## Table of maximum atomic spin moments for crystals that contain tungsten

Calculations with r2SCAN+rVV10 in VASP 6.6.1 were carried out for 9 crystals that contain tungsten, and the resulting maximum atomic spin moments are collected below. Prior to these calculations, the structures had been relaxed with PBE+D3(BJ). The mean atomic mass follows directly from the formula of each crystal and is not a calculated result.

```json
[
  {"crystal": "VWSe2N2 (P4/mmm)", "mean atomic mass (u)": 70.1, "max. spin moment of an atom (μB)": 1.474},
  {"crystal": "VWMo2Se8 (P-6m2)", "mean atomic mass (u)": 88.2, "max. spin moment of an atom (μB)": 1.086},
  {"crystal": "V2WMoS8 (P3m1)", "mean atomic mass (u)": 53.2, "max. spin moment of an atom (μB)": 0.967},
  {"crystal": "V2W2SeS7 (Pm)", "mean atomic mass (u)": 64.4, "max. spin moment of an atom (μB)": 0.958},
  {"crystal": "VW3SeS7 (P3m1)", "mean atomic mass (u)": 75.5, "max. spin moment of an atom (μB)": 0.953},
  {"crystal": "VWTe2S2 (P3m1)", "mean atomic mass (u)": 92.4, "max. spin moment of an atom (μB)": 0.935},
  {"crystal": "ReWTeSe3 (Imm2)", "mean atomic mass (u)": 122.4, "max. spin moment of an atom (μB)": 0.926},
  {"crystal": "ReW2MoSe8 (P3m1)", "mean atomic mass (u)": 106.8, "max. spin moment of an atom (μB)": 0.851},
  {"crystal": "Re2W2Te3SeS4 (Pm)", "mean atomic mass (u)": 110.8, "max. spin moment of an atom (μB)": 0.518}
]
```

On the whole, the mean atomic mass is lower where the maximum atomic spin moment is larger, although the tendency is not strict. An exception is seen for VWSe2N2 and V2WMoS8: VWSe2N2 has the larger maximum atomic spin moment of the two (1.474 μB against 0.967 μB), yet its mean atomic mass is higher (70.1 u against 53.2 u). A further exception is found for VWMo2Se8 and V2W2SeS7: VWMo2Se8 has the larger maximum atomic spin moment (1.086 μB against 0.958 μB), yet its mean atomic mass is higher (88.2 u against 64.4 u). The largest maximum atomic spin moment in the table is found for VWSe2N2 (1.474 μB), the smallest for Re2W2Te3SeS4 (0.518 μB). A mean maximum atomic spin moment of 0.765 μB is obtained for the 3 crystals that contain rhenium, compared with 1.062 μB for the rest.